**Computed maximum gap near the Fermi level and defect formation energy of point defects in crystals that contain phosphorus**

Each row holds one of 12 point defects in crystals that contain phosphorus. The columns give the maximum gap near the Fermi level and defect formation energy, calculated with PBEsol in Quantum ESPRESSO.

```
crystal      crystal structure                                                     defect  max. gap near the Fermi level (eV)  defect formation energy (eV)
Al2GaAsP2                 Imm2                           O interstitial, cell of 31 atoms                               1.441                        -2.014
AlIn5P6                     Cm          Al-on-In antisite (site 3 of 5), cell of 24 atoms                               0.972                        -0.718
AlGa2InP4                I-42m                        Al-on-Ga antisite, cell of 32 atoms                               1.438                        -0.375
Al5As2P3                   R3m           P-on-As antisite (site 2 of 2), cell of 30 atoms                               1.250                        -0.315
GaIn5P6                  P-4m2          Ga-on-In antisite (site 3 of 3), cell of 24 atoms                               0.601                        -0.281
Al2Ga4As3P3               P3m1           P-on-As antisite (site 3 of 3), cell of 36 atoms                               0.837                        -0.219
Ga3AsP2                  P-4m2                         P-on-As antisite, cell of 24 atoms                               1.318                        -0.213
Cd2AsP3                     C2                          Cu interstitial, cell of 25 atoms                               0.310                         0.940
Al3GaInP5                  R3m                           H interstitial, cell of 31 atoms                               0.603                         1.536
Al2SbP                     R3m  P-on-Al antisite (next to 3 P and 1 Sb), cell of 28 atoms                               0.367                         2.323
AlGa7P8                   P3m1           Al-on-P antisite (site 1 of 8), cell of 48 atoms                               0.405                         2.987
GaAlP2                   P-4m2                         P-on-Al antisite, cell of 32 atoms                               0.811                         3.038
```

The largest maximum gap near the Fermi level in the table belongs to the O interstitial in Al2GaAsP2, at 1.441 eV. The smallest belongs to the Cu interstitial in Cd2AsP3, at 0.310 eV. The maximum gap near the Fermi level and the defect formation energy tend to move in opposite directions. Where the maximum gap near the Fermi level is larger, the defect formation energy is mostly lower. The P-on-Al antisite in GaAlP2 and the Cu interstitial in Cd2AsP3 form an exception. The maximum gap near the Fermi level of the P-on-Al antisite in GaAlP2 is 0.811 eV, against 0.310 eV for the Cu interstitial in Cd2AsP3. The defect formation energy of the P-on-Al antisite in GaAlP2 is 3.038 eV, which is higher than the 0.940 eV of the Cu interstitial in Cd2AsP3. The pure elements serve as the source and sink of exchanged atoms. All defects are neutral.